Electron affinity, minimum direct gap and ionisation energy computed for films that contain carbon

Calculations with r2SCAN in the unnamed plane-wave code give the electron affinity, minimum direct gap and ionisation energy of the 14 films that contain carbon shown in the table. The crystal structures were relaxed beforehand with PBE.

| crystal | crystal structure | film | electron affinity (eV) | minimum direct gap (eV) | ionisation energy (eV) |
|---|---|---|---|---|---|
| ZrCdSeC(11-20) | P3m1 | 4.0 Å | 2.78 | 1.456 | 4.24 |
| Ge2Sn2C(010) | Cm | 7.9 Å | 4.26 | 0.292 | 4.47 |
| Al4SiC2(11-20) | R-3m | 3.6 Å | 3.61 | 1.417 | 4.56 |
| Ge3C(11-20) | P-6m2 | 7.3 Å | 4.40 | 0.372 | 4.58 |
| Si3Ge2Sn2C3(11-20) | R3m | 7.3 Å | 4.34 | 0.317 | 4.62 |
| Si2Ge5C3(11-20) | R3m | 6.9 Å | 4.41 | 0.342 | 4.69 |
| GeSn4C3(11-20) | R3m | 7.5 Å | 4.17 | 0.633 | 4.72 |
| NbSiC2(11-20) | P3m1 | 4.8 Å | 4.30 | 0.448 | 4.74 |
| GePb3C2(11-20) | P3m1 | 4.0 Å | 4.18 | 0.726 | 4.80 |
| SiSnC2(11-20) | P6_3mc | 8.4 Å | 4.30 | 0.541 | 4.84 |
| In2CO(11-20) | R3m | 3.7 Å | 4.53 | 1.322 | 5.16 |
| Si2GeC(100) | Pmn2_1 | 6.7 Å | 4.44 | 0.921 | 5.19 |
| HgSnCO(11-20) | R3m | 3.6 Å | 4.42 | 1.151 | 5.40 |
| Ag4GeCS6(010) | Cm | 11.8 Å | 4.78 | 1.049 | 5.67 |

The electron affinity is largest for Ag4GeCS6(010) and smallest for ZrCdSeC(11-20), at 4.78 eV and 2.78 eV respectively. A higher ionisation energy mostly goes with a larger electron affinity in this table. The trend does not hold for every pair. GePb3C2(11-20) has the higher ionisation energy (4.80 eV against 4.58 eV), yet its electron affinity is smaller than that of Ge3C(11-20) (4.18 eV against 4.40 eV).